Results: volume per atom and density of states near the Fermi level for crystals of four elements

I ran AM05 calculations in VASP 6.6.1 for 12 crystals of four elements and collected their volume per atom and density of states near the Fermi level in the table below. I did not calculate the mean atomic mass. It is fixed by the formula of each crystal.

| crystal | structure | volume per atom (Å³) | DOS within 0.2 eV of the Fermi level (states/eV per atom) | mean atomic mass (u) |
|---|---|---|---|---|
| MgAlNi6C2 | P4/mmm | 10.53 | 0.53 | 42.75 |
| TiInCN | P4/mmm | 11.50 | 0.33 | 47.18 |
| TiTaSn2O6 | P4/mmm | 12.54 | 0.32 | 56.22 |
| Al4Ni3Cu2Ru | P3m1 | 13.44 | 0.49 | 51.22 |
| Hf2NiPtSi4 | Pm | 14.47 | 0.28 | 90.39 |
| Ta2NbMoP4 | P3m1 | 15.05 | 0.31 | 84.33 |
| ZrSi2Ge2C | P3m1 | 16.23 | 0.45 | 50.78 |
| SrNbSeO2 | P4/mmm | 17.17 | 0.32 | 58.30 |
| Sc3Al3Ga2Ru | P-62m | 17.28 | 0.54 | 50.70 |
| Ca6SiBiN2 | Fm-3m | 22.17 | 0.50 | 50.55 |
| Ca6SnBiN2 | Fm-3m | 22.89 | 0.46 | 59.62 |
| CdHgAsCl | P3m1 | 30.19 | 0.16 | 105.84 |

The density of states near the Fermi level ranges from 0.16 states/eV per atom for CdHgAsCl to 0.54 states/eV per atom for Sc3Al3Ga2Ru. Sorting by mean atomic mass roughly reverses the order by density of states near the Fermi level, since higher mean atomic masses tend to come with lower densities of states near the Fermi level. Al4Ni3Cu2Ru and TiInCN go against this. Al4Ni3Cu2Ru has the higher mean atomic mass of the two, 51.22 u compared with 47.18 u, but its density of states near the Fermi level, 0.49 states/eV per atom, is higher than the 0.33 states/eV per atom of TiInCN. I see the same break in the pattern for Ca6SnBiN2 compared with TiTaSn2O6. Ca6SnBiN2 has a higher mean atomic mass, 59.62 u to 56.22 u, while its density of states near the Fermi level (0.46 states/eV per atom) is higher than that of TiTaSn2O6 (0.32 states/eV per atom). Taking only the 3 crystals that contain aluminium, I get a mean density of states near the Fermi level of 0.52 states/eV per atom, against 0.35 states/eV per atom for all other entries.